# Minimum direct gaps for a set of crystals that contain germanium

In the table below are the minimum direct gaps of 17 crystals that contain germanium. These values were not taken from elsewhere but calculated by us with PBE in CP2K. The structures used here were relaxed beforehand with PBEsol. The mean atomic mass depends only on the formula, so it is not an outcome of the calculations.

```
crystal	minimum direct gap (eV)	mean atomic mass (u)
Ge5SnN8 (Pm)	1.70	42.4
HfSi4GeN8 (Pm)	2.92	34.0
Hf2TiGeO8 (Pmm2)	1.42	50.5
Si3Ge2Sn (Imm2)	0.29	58.0
Mg2SiGeN4 (Pc)	3.71	25.7
HfTi2GeO8 (Pmmm)	1.22	39.6
Zr3Ge3N8 (R3)	2.38	43.1
Si3Ge (Pmm2)	0.63	39.2
HfSi4GeN8 (I-4)	2.55	34.0
HfSiGe4N8 (C2/m)	1.02	43.5
Si3Ge3N8 (Imm2)	2.16	29.6
Sc2SiGeO7 (Cm)	4.59	27.5
Ge2CN4 (Aea2)	3.54	30.5
ZnGeP2 (I-42d)	1.40	50.0
SiGe2PbO8 (Cmm2)	0.70	42.4
Ba3GeSe4 (Pm-3m)	1.27	100.1
Ge3SnO8 (Immm)	1.19	38.7
```

Among these crystals, Sc2SiGeO7 has the largest minimum direct gap, at 4.59 eV, while Si3Ge2Sn has the smallest, at 0.29 eV. The table suggests that a higher mean atomic mass goes, more often than not, with a smaller minimum direct gap. The comparison between Hf2TiGeO8 and Si3Ge runs the other way. Although the mean atomic mass of Hf2TiGeO8 is higher, at 50.5 u against 39.2 u, its minimum direct gap is larger, at 1.42 eV against 0.63 eV. Zr3Ge3N8 and Ge3SnO8 form a further exception: Zr3Ge3N8 has the higher mean atomic mass of the two (43.1 u against 38.7 u), yet its minimum direct gap of 2.38 eV is larger than the 1.19 eV of Ge3SnO8. On average, the minimum direct gap is 2.50 eV among the 8 crystals that contain nitrogen, compared with 1.41 eV among the rest of the table.